### Results for crystals of space group P4/mmm: Fermi velocity and density of states near the Fermi level

The table below lists the Fermi velocity and density of states near the Fermi level of 15 crystals of space group P4/mmm, which I calculated with SCAN in GPAW. I should add that the structures themselves were relaxed earlier with PBEsol, not with the method used for these values. One column differs from the others: the mean atomic mass is given by the formula, not by the calculations.

```
crystal	mean Fermi velocity (×10⁵ m/s)	DOS within 0.2 eV of the Fermi level (states/eV per atom)	mean atomic mass (u)
TaAu	7.12	0.6	189
CuIr	3.68	1.4	128
TiMoN2	5.49	0.5	43
AlCo2Ir	3.32	0.8	84
ZrTaC2	8.06	0.3	74
NaBi	10.77	0.4	116
RuMoN2	3.18	0.9	56
AlIrMo2	3.06	0.5	103
TaAl	6.46	0.3	104
CoAg	6.20	0.4	83
TiCu	4.06	1.1	56
CoPt	4.69	0.7	127
CuAu	10.00	0.3	130
ZrVC2	4.32	0.5	42
TiGa	4.94	0.6	59
```

As a rough rule, the higher the density of states near the Fermi level, the lower the Fermi velocity, with some exceptions. Not every pair fits. For TiCu and AlIrMo2 the density of states near the Fermi level is 1.1 states/eV per atom and 0.5 states/eV per atom, the Fermi velocity 4.06 ×10⁵ m/s and 3.06 ×10⁵ m/s, so TiCu has the higher Fermi velocity in spite of its higher density of states near the Fermi level. Another exception I want to point out is TaAu against TiMoN2: TaAu has the higher density of states near the Fermi level (0.6 states/eV per atom versus 0.5 states/eV per atom), but its Fermi velocity of 7.12 ×10⁵ m/s is higher than the 5.49 ×10⁵ m/s of TiMoN2. Among the 3 crystals that contain copper, the density of states near the Fermi level averages 0.9 states/eV per atom. Among the others it averages 0.5 states/eV per atom.